Crystals that contain oxygen: minimum direct gap and density

The values in this table are calculated minimum direct gap and density for 13 crystals that contain oxygen, obtained with LDA as implemented in VASP. No calculation is needed for the mean atomic mass, which follows from the formula.

```json
[
  {"crystal": "SnO2", "structure": "C2", "mean atomic mass (u)": 50.24, "minimum direct gap (eV)": 2.367, "density (g/cm³)": 3.1},
  {"crystal": "BaPbO3", "structure": "Imma", "mean atomic mass (u)": 78.51, "minimum direct gap (eV)": 0.427, "density (g/cm³)": 8.4},
  {"crystal": "ZrGe2O6", "structure": "C222", "mean atomic mass (u)": 36.94, "minimum direct gap (eV)": 4.239, "density (g/cm³)": 3.2},
  {"crystal": "SrHfO3", "structure": "R-3c", "mean atomic mass (u)": 62.82, "minimum direct gap (eV)": 4.069, "density (g/cm³)": 7.9},
  {"crystal": "HfGe2SnO8", "structure": "I-4m2", "mean atomic mass (u)": 47.54, "minimum direct gap (eV)": 2.487, "density (g/cm³)": 6.9},
  {"crystal": "AgTcO4", "structure": "I4_1/a", "mean atomic mass (u)": 44.81, "minimum direct gap (eV)": 1.216, "density (g/cm³)": 6.1},
  {"crystal": "CaSnO3", "structure": "cubic perovskite", "mean atomic mass (u)": 41.36, "minimum direct gap (eV)": 3.081, "density (g/cm³)": 5.4},
  {"crystal": "Ga2Ge2O5", "structure": "P-3m1", "mean atomic mass (u)": 40.52, "minimum direct gap (eV)": 1.020, "density (g/cm³)": 5.9},
  {"crystal": "RbCaHfNbO6", "structure": "F-43m", "mean atomic mass (u)": 49.29, "minimum direct gap (eV)": 2.435, "density (g/cm³)": 6.3},
  {"crystal": "LiYS2O8", "structure": "Amm2", "mean atomic mass (u)": 24.00, "minimum direct gap (eV)": 5.160, "density (g/cm³)": 3.6},
  {"crystal": "Y2O3", "structure": "R-3c", "mean atomic mass (u)": 45.16, "minimum direct gap (eV)": 4.570, "density (g/cm³)": 5.4},
  {"crystal": "AlGa2Au3O6", "structure": "C2/m", "mean atomic mass (u)": 71.11, "minimum direct gap (eV)": 0.653, "density (g/cm³)": 10.4},
  {"crystal": "NbGaPb2O6", "structure": "Amm2", "mean atomic mass (u)": 67.30, "minimum direct gap (eV)": 1.817, "density (g/cm³)": 9.1}
]
```

Crystals with a higher density mostly have a higher mean atomic mass as well. The tendency does not hold for Ga2Ge2O5 and SnO2. Although the density of Ga2Ge2O5, 5.9 g/cm³, is higher than that of SnO2, 3.1 g/cm³, its mean atomic mass of 40.52 u is lower than the 50.24 u of SnO2. The volume per atom of SnO2 is 26.49 Å³, against 11.33 Å³ for Ga2Ge2O5. This explains why SnO2 is the less dense crystal despite its heavier atoms, since density is mean atomic mass over volume per atom. The 3 crystals that contain gallium have a mean density of 8.5 g/cm³, the others one of 5.6 g/cm³. The highest density in the table belongs to AlGa2Au3O6, at 10.4 g/cm³, and the lowest to SnO2, at 3.1 g/cm³.

Measured volumes are usually slightly larger than those from LDA, and measured densities slightly lower.